Using the unnamed code, the Debye temperature, density of states near the Fermi level and lattice parameter a of 14 crystals of space group Pm-3m were calculated with HSE06. The results are tabulated below.

<table>
<tr><th>crystal</th><th>elastic Debye temperature (K)</th><th>DOS within 0.2 eV of the Fermi level (states/eV per atom)</th><th>a (Å)</th></tr>
<tr><td>TaNb3B4</td><td>624</td><td>0.1</td><td>4.5845</td></tr>
<tr><td>Sc3ZnO</td><td>569</td><td>0.4</td><td>4.3535</td></tr>
<tr><td>La3GaO</td><td>285</td><td>0.4</td><td>5.0029</td></tr>
<tr><td>ZrV3C4</td><td>899</td><td>0.4</td><td>4.2751</td></tr>
<tr><td>La3InO</td><td>276</td><td>0.4</td><td>5.0767</td></tr>
<tr><td>Y3MgO</td><td>397</td><td>0.4</td><td>4.8326</td></tr>
<tr><td>TaV3C4</td><td>854</td><td>0.4</td><td>4.2190</td></tr>
<tr><td>MgSc3O</td><td>584</td><td>0.4</td><td>4.4756</td></tr>
<tr><td>Lu3MgO</td><td>293</td><td>0.4</td><td>4.7224</td></tr>
<tr><td>Y3AlO</td><td>395</td><td>0.5</td><td>4.7130</td></tr>
<tr><td>Y3InO</td><td>337</td><td>0.5</td><td>4.7661</td></tr>
<tr><td>Y3ZnN</td><td>417</td><td>0.6</td><td>4.7734</td></tr>
<tr><td>La3ScO</td><td>255</td><td>0.8</td><td>5.1293</td></tr>
<tr><td>Y3MgN</td><td>386</td><td>0.9</td><td>4.8802</td></tr>
</table>

Crystals with a larger lattice parameter a mostly have a lower Debye temperature. Not all crystals follow this pattern. For Y3MgO, the lattice parameter a is 4.8326 Å and thus larger than the 4.7224 Å of Lu3MgO, while the Debye temperature of Y3MgO (397 K) is higher than that of Lu3MgO (293 K). ZrV3C4 shows the highest Debye temperature of the table and La3ScO the lowest. The 9 crystals that contain oxygen have a mean Debye temperature of 377 K, against 636 K for the remaining crystals.